### Calculated Poisson's ratio, volume per atom and elastic constant C11 of crystals of space group Fm-3m that contain carbon

We collect here the Poisson's ratio, volume per atom and elastic constant C11 of 6 crystals of space group Fm-3m that contain carbon. PBEsol calculations in the unnamed code provide every value.

\begin{tabular}{lrrr}
\hline
crystal & Poisson's ratio & volume per atom (Å³) & C11 (GPa) \\
\hline
Y6Al2C & 0.2091 & 24.502 & 116 \\
Mg2Sc6C & 0.3080 & 21.258 & 74 \\
Zn2Ni6C & 0.3197 & 10.392 & 295 \\
Zr6AlSnC2 & 0.3290 & 18.222 & 245 \\
Ni6Cu2C & 0.3462 & 10.155 & 296 \\
In2Ni6C & 0.3635 & 11.673 & 240 \\
\hline
\end{tabular}

The volume per atom ranges from 10.155 Å³ for Ni6Cu2C to 24.502 Å³ for Y6Al2C. The table shows a tendency for the elastic constant C11 to decrease as the volume per atom increases. Compare Y6Al2C with Mg2Sc6C: the volume per atom of Y6Al2C, 24.502 Å³, exceeds that of Mg2Sc6C, 21.258 Å³, yet the elastic constant C11 of Y6Al2C, 116 GPa, is higher than the 74 GPa of Mg2Sc6C. The 3 crystals that contain nickel have a mean volume per atom of 10.740 Å³, the others one of 21.327 Å³.